# Table of distance to the site's neighbours and substitution energy for selenium-doped crystals

Calculated values only: distance to the site's neighbours and substitution energy of 10 selenium-doped crystals, obtained with SevenNet at the SevenNet-l3i5 level.

| crystal | crystal structure | defect | mean distance to neighbours (Å) | substitution energy (eV) |
|---|---|---|---|---|
| MgO2 | Pa-3 | Se-doped, cell of 48 atoms | 1.782 | 2.652 |
| GeN2 | Pa-3 | Se-doped, cell of 24 atoms | 1.833 | 3.064 |
| YGaO3 | Pnma | Se-doped, cell of 40 atoms | 2.511 | 5.129 |
| Cu2HgSiTe4 | I-42m | Se-doped, cell of 32 atoms | 2.536 | −0.224 |
| Al4As3P | R3m | Se-doped, cell of 32 atoms | 2.573 | −0.131 |
| InAs | zinc blende | Se-doped, cell of 32 atoms | 2.648 | 1.788 |
| BaBiO3 | R-3 | Se-doped, cell of 30 atoms | 2.693 | 2.729 |
| Y3BiO3 | C2/m | Se-doped, cell of 28 atoms | 2.792 | 3.135 |
| BaSrCa2N2Cl2 | R3m | Se-doped, cell of 32 atoms | 3.040 | 1.107 |
| Cs2RbF3 | Fmmm | Se-doped, −1.2% biaxial strain in the (110) plane, cell of 30 atoms | 3.283 | 4.777 |

The distance to the site's neighbours ranges from 1.782 Å for Se-doped MgO2 to 3.283 Å for Se-doped Cs2RbF3. For these entries, distance to the site's neighbours and substitution energy appear unrelated. Compare Se-doped YGaO3 and Se-doped Cu2HgSiTe4. Their distances to the site's neighbours almost match (2.511 Å, 2.536 Å), while their substitution energies differ clearly (5.129 eV, −0.224 eV). Energies below refer to neutral defects and to atoms exchanged with the pure elements.